### Crystals that contain aluminium, elastic constant C11 and Young's modulus

Calculated with r2SCAN+D4 in VASP, the elastic constant C11 and Young's modulus of 6 crystals that contain aluminium are listed here.

```
crystal               C11 (GPa)  Young's modulus (GPa)
Al2Au (antifluorite)        166                  122.6
AlP (zinc blende)           140                  131.7
GaAlAs2 (P3m1)              143                  113.4
AlN (zinc blende)           314                  334.2
AlB2AsP2 (I-4m2)            269                  233.8
GaAlSb2 (P3m1)              104                   82.4
```

AlN has the highest elastic constant C11 in the table, 314 GPa. The lowest belongs to GaAlSb2, with 104 GPa. Crystals with a higher elastic constant C11 mostly have a higher Young's modulus as well. Al2Au and AlP go against this tendency. The elastic constant C11 of Al2Au is 166 GPa and that of AlP is 140 GPa, but the Young's modulus of Al2Au, 122.6 GPa, is lower than that of AlP, 131.7 GPa.